## Table of formation energy, Young's modulus, volume per atom and transverse speed of sound: crystals of space group C2/m that contain fluorine

For 9 crystals of space group C2/m that contain fluorine, the following table gives the formation energy, Young's modulus, volume per atom and transverse speed of sound. All values were calculated with PET-MAD-S 1.6, using UPET.

| crystal | formation energy (eV/atom) | Young's modulus (GPa) | volume per atom (Å³) | transverse speed of sound (km/s) |
|---|---|---|---|---|
| Cs2LiGaH4F2 | -1.199 | 30 | 16.72 | 1.8 |
| Ba4P2ClF | -2.117 | 39 | 32.85 | 1.9 |
| Zn3CdF8 | -2.575 | 87 | 12.34 | 2.5 |
| Na3ClF2 | -2.611 | 44 | 15.43 | 2.6 |
| La2SeNF | -2.739 | 74 | 22.18 | 2.2 |
| Cs4RbF5 | -2.880 | 30 | 26.19 | 1.6 |
| ZrIn2F6 | -3.073 | 18 | 19.41 | 1.3 |
| Sr3CdF8 | -3.821 | 76 | 15.34 | 2.4 |
| Sr3PbF8 | -3.856 | 86 | 16.49 | 2.5 |

Looking down the column for formation energy, we find the highest value for Cs2LiGaH4F2 (-1.199 eV/atom) and the lowest for Sr3PbF8 (-3.856 eV/atom). Ordering the crystals by formation energy does not bring any evident order to their Young's modulus.